**Calculated outward shift of the neighbours and maximum shift of a host atom for nitrogen vacancies**

Calculated outward shift of the neighbours and maximum shift of a host atom for 9 nitrogen vacancies (SevenNet-l3i5+D3(BJ), SevenNet 0.13.0).

\begin{tabular}{lrrrr}
\hline
crystal & crystal structure & defect & mean outward shift of neighbours (Å) & max. shift of a host atom (Å) \\
\hline
Al2Ga3InN6 & P3m1 & N vacancy (site 4 of 6), cell of 35 atoms & -0.080 & 0.5 \\
Al5GaN6 & P31m & N vacancy (site 3 of 3), cell of 35 atoms & -0.108 & 0.4 \\
Si3Sn3N8 & C2 & N vacancy (site 1 of 4), cell of 27 atoms & 0.151 & 0.3 \\
Si5GeN8 & Pm & N vacancy (site 7 of 8), cell of 27 atoms & -0.145 & 0.2 \\
Ge3N4 & P31c & N vacancy (site 2 of 4), cell of 27 atoms & -0.177 & 0.2 \\
SiGe4SnN8 & P1 & N vacancy (site 2 of 8), cell of 27 atoms & -0.126 & 0.2 \\
Ga3AlN4 & P3m1 & N vacancy (site 4 of 4), cell of 31 atoms & -0.123 & 0.2 \\
Si3N4 & P6\_3/m & N vacancy (site 2 of 2), cell of 41 atoms & -0.100 & 0.1 \\
YN & rock salt & N vacancy, cell of 31 atoms & 0.090 & 0.1 \\
\hline
\end{tabular}

Sorting by outward shift of the neighbours does not put the maximum shift of a host atom in any recognisable order. The N vacancy in Si3Sn3N8 has the largest outward shift of the neighbours, at 0.151 Å. The N vacancy in Ge3N4 has the smallest, at −0.177 Å.